# Mean nearest-neighbour distance and surface energy for a set of films with (100) faces

Calculated values of the mean nearest-neighbour distance and surface energy follow for 15 films with (100) faces. The method is PET-OMAD-S, and the program is UPET.

```
crystal        crystal structure    film  mean nearest-neighbour distance (Å)  surface energy (J/m²)
Rb2S3(100)                Cmc2_1   7.4 Å                                2.547                  0.208
In3Sb2P(100)               I-4m2   9.1 Å                                2.678                  0.452
NaAlGe(100)               P4/nmm  12.4 Å                                2.736                  0.644
AlGa2As3(100)               Imm2   8.0 Å                                2.439                  0.685
HfSiO4(100)              P-42_1m   6.7 Å                                1.702                  0.860
RuTeSe(100)               Pmn2_1   9.8 Å                                2.441                  1.170
SrHfO3(100)               I4/mcm  11.6 Å                                2.107                  1.252
HfO2(100)                 Pca2_1   5.2 Å                                1.986                  1.331
TiAl3(100)                I4/mmm   7.6 Å                                2.680                  1.883
TiVW2N2(100)                Imm2   6.3 Å                                2.020                  1.901
TaV(100)                    Cmmm   8.0 Å                                2.560                  2.640
TaMoC2(100)                 Imm2   5.9 Å                                2.078                  3.188
NbMo2(100)                  Fmmm   8.0 Å                                2.559                  3.271
IrRu3(100)                  Imm2   8.1 Å                                2.574                  3.643
WMo(100)                    Cmmm   4.7 Å                                2.621                  3.938
```

The largest mean nearest-neighbour distance belongs to NaAlGe(100) (2.736 Å), the smallest mean nearest-neighbour distance to HfSiO4(100) (1.702 Å). The surface energy does not follow the mean nearest-neighbour distance in any evident way in this table. For SrHfO3(100), the mean nearest-neighbour distance is 2.107 Å and the surface energy is 1.252 J/m². For TaMoC2(100), these are 2.078 Å and 3.188 J/m². The mean nearest-neighbour distance is nearly the same, the surface energy clearly is not.